### Comparison of mean nearest-neighbour distance and maximum zone-centre phonon frequency without LO shift across crystals of space group F-43m that contain molybdenum

Calculations with PBE in GPAW were carried out for 6 crystals of space group F-43m that contain molybdenum, and the resulting mean nearest-neighbour distance and maximum zone-centre phonon frequency without LO shift are tabulated below.

| crystal | mean nearest-neighbour distance (Å) | max. phonon at Γ, no LO shift (cm⁻¹) |
|---|---|---|
| TiCoNiMo | 2.5678 | 231.84 |
| TiCoPtMo | 2.6447 | 227.45 |
| TiAlCoMo | 2.6620 | 320.16 |
| TiNiWMo | 2.6753 | 247.98 |
| TiAlWMo | 2.7341 | 327.02 |
| TaAlWMo | 2.7632 | 310.48 |

A tendency can be seen in the table: where the mean nearest-neighbour distance is larger, the maximum zone-centre phonon frequency without LO shift is usually higher too. Exceptions do occur. For TiCoPtMo, a mean nearest-neighbour distance of 2.6447 Å is found together with a maximum zone-centre phonon frequency without LO shift of 227.45 cm⁻¹, and for TiCoNiMo, a mean nearest-neighbour distance of 2.5678 Å together with a maximum zone-centre phonon frequency without LO shift of 231.84 cm⁻¹. Thus TiCoPtMo has the larger mean nearest-neighbour distance, but its maximum zone-centre phonon frequency without LO shift is lower. Of the crystals listed, TiAlWMo has the highest maximum zone-centre phonon frequency without LO shift (327.02 cm⁻¹), while TiCoPtMo has the lowest maximum zone-centre phonon frequency without LO shift (227.45 cm⁻¹).